**Crystals of two elements: volume per atom, elastic constant C44 and bulk modulus**

The table lists the volume per atom, elastic constant C44 and bulk modulus of 14 crystals of two elements, all calculated with WC in SIESTA.

| crystal | structure | volume per atom (Å³) | C44 (GPa) | bulk modulus (GPa) |
|---|---|---|---|---|
| BN | rock salt | 5.358 | 628.35 | 384.1 |
| GaN | rock salt | 9.630 | 222.67 | 239.8 |
| CuO | P4_2/mmc | 10.736 | 2.67 | 170.5 |
| CuPd | CsCl type | 12.969 | 97.97 | 171.5 |
| Fe3Au | Cu3Au type | 12.988 | 101.40 | 189.2 |
| NbZn3 | Cu3Au type | 14.457 | 112.63 | 145.1 |
| Ti3Cu | Pm-3n | 15.035 | 47.93 | 133.1 |
| CuAu3 | Cu3Au type | 15.847 | 70.73 | 190.2 |
| MnAu | CsCl type | 16.032 | 76.94 | 132.1 |
| Al2S3 | R-3c | 17.402 | 53.61 | 101.4 |
| Al2Pt | antifluorite | 17.500 | 42.54 | 132.0 |
| AlGa2 | fluorite | 19.613 | 3.23 | 59.6 |
| LuMg2 | P6_3/mmc | 24.545 | 22.53 | 39.0 |
| CaTl | CsCl type | 28.415 | 30.91 | 35.6 |

Crystals with a larger volume per atom mostly had a lower bulk modulus. One counterexample was CuAu3, whose volume per atom of 15.847 Å³ was larger than that of CuO, at 10.736 Å³. Its bulk modulus, 190.2 GPa, was nevertheless higher than the 170.5 GPa found for CuO.